The table lists the mean nearest-neighbour distance and surface energy of 15 films that contain zinc, calculated with PET-OMat-S in UPET.

```
crystal            crystal structure    film  mean nearest-neighbour distance (Å)  surface energy (J/m²)
Mg4ZnPd(100)                    C2/m  10.0 Å                                2.763                  0.658
TiMnZnPb(110)                   Pmm2   7.1 Å                                2.759                  0.613
MgZnCdTe3(11-20)                P3m1   6.8 Å                                2.718                  0.247
SrZnGaPt(11-20)                  R3m   4.4 Å                                2.677                  0.686
MnZn(110)                  CsCl type   4.2 Å                                2.643                  1.340
ZnPd2(010)                      Pnma   8.4 Å                                2.588                  1.281
Mg2ZnNiSn2(11-20)                R3m   4.4 Å                                2.584                  0.744
Zr2ZnAl2Ni(010)                 C2/m   7.6 Å                                2.559                  1.714
ZnCu6(100)                      C2/m  15.4 Å                                2.536                  1.637
Zn3Hg2S5(11-20)                  R3m   7.8 Å                                2.360                  0.205
MgZn2HgS4(11-20)                P3m1   7.8 Å                                2.359                  0.306
Zn5TeS4(100)                   I-4m2   7.8 Å                                2.340                  0.314
MgZn3Se2S2(11-20)               P3m1   4.0 Å                                2.338                  0.260
Mg2ZnO3(001)                    Immm  13.5 Å                                2.082                  2.014
MgZn2CdO4(010)                  Amm2   8.0 Å                                1.863                  1.813
```

The mean nearest-neighbour distance and the surface energy show no clear relation in this table. A mean surface energy of 0.271 J/m² is found for the 4 crystals that contain sulfur, compared with 1.159 J/m² for all others.